Table of bulk modulus, elastic constant C11 and density for crystals of space group P6_3mc

This table gives calculated bulk modulus, elastic constant C11 and density for 8 crystals of space group P6_3mc. The method is PBEsol, and the calculations were done in VASP.

```
crystal  bulk modulus (GPa)  C11 (GPa)  density (g/cm³)
AlInCO                165.0     296.24             5.73
BeHgS2                 69.8      92.14             5.91
CdHgS2                 60.8      85.31             6.22
Ga4SbN3               111.8     151.24             6.18
LiCdSb                 41.9      70.67             5.66
TiSi2C3               198.8     384.64             3.47
AlGaCO                183.5     322.31             4.90
HgCdTe2                41.5      60.89             6.85
```

The bulk modulus mostly runs against the density. A higher density usually comes with a lower bulk modulus. Compare Ga4SbN3 with LiCdSb. With 6.18 g/cm³ against 5.66 g/cm³, Ga4SbN3 has the higher density. Its bulk modulus, however, is higher, at 111.8 GPa against 41.9 GPa. Among these crystals, HgCdTe2 has the highest density (6.85 g/cm³) and TiSi2C3 the lowest density (3.47 g/cm³).